Here we consider 8 crystals that contain calcium and report their mean nearest-neighbour distance and density, which were calculated at the PBEsol level with CP2K 2026.2. The column for mean atomic mass is derived from the chemical formula rather than from the calculations.

| crystal | mean nearest-neighbour distance (Å) | mean atomic mass (u) | density (g/cm³) |
|---|---|---|---|
| CaTa4Sn3O14 (R-3m) | 2.06 | 61.09 | 7.6 |
| CaIn2 (cubic Laves) | 3.21 | 89.91 | 5.6 |
| CaAgP (P-62m) | 2.74 | 59.64 | 5.1 |
| CaGa2 (cubic Laves) | 2.93 | 59.84 | 4.9 |
| CaTi2SnO6 (P4/mmm) | 2.10 | 35.05 | 4.9 |
| CaI2 (Pnnm) | 3.10 | 97.96 | 4.1 |
| BaCaSi4 (P-3m1) | 2.64 | 48.29 | 3.6 |
| CaBr2 (Pnnm) | 2.89 | 66.63 | 3.4 |

The largest mean nearest-neighbour distance in the table belongs to CaIn2 (3.21 Å), and the smallest to CaTa4Sn3O14 (2.06 Å). Crystals with a larger mean nearest-neighbour distance tend to have a higher mean atomic mass as well. An example of an exception is provided by CaAgP and CaTa4Sn3O14. The mean nearest-neighbour distance is larger for CaAgP (2.74 Å) than for CaTa4Sn3O14 (2.06 Å), but the mean atomic mass is lower for CaAgP, at 59.64 u against 61.09 u. The crystals CaTa4Sn3O14 and CaTi2SnO6 have nearly the same mean nearest-neighbour distance, 2.06 Å and 2.10 Å, yet their mean atomic masses differ clearly, at 61.09 u and 35.05 u.